## Properties of crystals of space group P-62m: volume per atom and density of states near the Fermi level

The following entries cover 11 crystals of space group P-62m. Their volume per atom and density of states near the Fermi level are calculated values, obtained with HSE06 in the unnamed code.

| crystal | volume per atom (Å³) | DOS within 0.2 eV of the Fermi level (states/eV per atom) |
|---|---|---|
| ZrRuSi | 15.666 | 0.335 |
| Al2Pd | 15.061 | 0.277 |
| Zr3Al3PdIr2 | 17.275 | 0.375 |
| Ta6Si2Ge | 16.455 | 0.693 |
| W6Si2Ge | 14.760 | 0.358 |
| Mo6Si2Ge | 14.597 | 0.390 |
| Cu2Si | 12.403 | 0.173 |
| Al2Ni | 13.210 | 0.292 |
| Zr3Ti3SiGe2 | 17.781 | 0.429 |
| TiTaSi | 15.550 | 0.413 |
| Ti3Ta3SiGe2 | 15.936 | 0.398 |

Of the crystals listed, Zr3Ti3SiGe2 has the largest volume per atom, at 17.781 Å³, and Cu2Si the smallest, at 12.403 Å³. On the whole, the density of states near the Fermi level is higher where the volume per atom is larger. The tendency does not hold for ZrRuSi and Mo6Si2Ge. With a volume per atom of 15.666 Å³, ZrRuSi exceeds Mo6Si2Ge (14.597 Å³), while its density of states near the Fermi level of 0.335 states/eV per atom is lower than the 0.390 states/eV per atom of Mo6Si2Ge.